We computed the maximum zone-centre phonon frequency without LO shift and bulk modulus of 20 crystals that contain iron with SevenNet-l3i5 in SevenNet. The values are listed below.

\begin{tabular}{lrr}
\hline
crystal & max. phonon at Γ, no LO shift (cm⁻¹) & bulk modulus (GPa) \\
\hline
CaFeH3 (cubic perovskite) & 953.4 & 112.7 \\
MnFeB8 (P2/m) & 924.1 & 246.3 \\
Fe5B2 (C2/c) & 638.8 & 188.7 \\
MnFeW4B4 (P4/m) & 552.3 & 314.4 \\
Fe2RuBiO6 (R3) & 545.7 & 137.3 \\
HfFeNiSi2 (Cccm) & 485.6 & 191.7 \\
Fe2CoNi (P2/m) & 326.3 & 223.5 \\
Mn3Fe9Co4 (Pmmm) & 308.9 & 174.0 \\
MnFe6 (C2/m) & 308.2 & 302.8 \\
FeNi2 (I4/mmm) & 301.7 & 222.1 \\
MnFe2Ni9 (P4/mmm) & 273.4 & 171.2 \\
FeCoNi (Pmm2) & 264.8 & 152.6 \\
Fe2CoCu (Pmmm) & 257.3 & 236.9 \\
VFeSb (half-Heusler) & 247.5 & 207.5 \\
MnFe2Co5Pt4 (Pmmm) & 239.7 & 212.3 \\
MnFe2Ni5Pt4 (Pmmm) & 236.3 & 201.8 \\
Fe2Ni (I4/mmm) & 233.2 & 166.3 \\
VFeNiGe (F-43m) & 220.0 & 221.7 \\
FeNiPdPt (Pmmm) & 206.4 & 171.7 \\
LaFeSe3 (cubic perovskite) & 175.3 & 70.4 \\
\hline
\end{tabular}

Of all entries, MnFeW4B4 shows the highest bulk modulus, at 314.4 GPa, while LaFeSe3 shows the lowest bulk modulus, at 70.4 GPa. Knowing the maximum zone-centre phonon frequency without LO shift of a crystal in this set tells one little about its bulk modulus.